The table below lists the isotopically pure lattice thermal conductivity at 300 K and elastic constant C11 of 7 crystals of space group I-4m2, all calculated with PET-OMAD-S in UPET.

| crystal | lattice thermal conductivity at 300 K, single isotopes (W/(m K)) | C11 (GPa) |
|---|---|---|
| AlIn2P3 | 29.3 | 124.27 |
| Al2InSb3 | 12.8 | 86.81 |
| In2CuAsS2 | 6.9 | 110.73 |
| KLiMgTe2 | 0.9 | 43.47 |
| Al2InAs3 | 16.6 | 111.23 |
| ScAl2N3 | 102.7 | 317.97 |
| Al3As2P | 41.0 | 130.17 |

The isotopically pure lattice thermal conductivities at 300 K and elastic constants C11 broadly follow each other: where the isotopically pure lattice thermal conductivity at 300 K is higher, the elastic constant C11 is mostly higher too. A case that does not fit is the comparison of Al2InSb3 (isotopically pure lattice thermal conductivity at 300 K 12.8 W/(m K), elastic constant C11 86.81 GPa) with In2CuAsS2 (isotopically pure lattice thermal conductivity at 300 K 6.9 W/(m K), elastic constant C11 110.73 GPa), where the higher isotopically pure lattice thermal conductivity at 300 K is accompanied by a lower elastic constant C11. Among the crystals listed, ScAl2N3 has the highest elastic constant C11, at 317.97 GPa, while KLiMgTe2 has the lowest, at 43.47 GPa.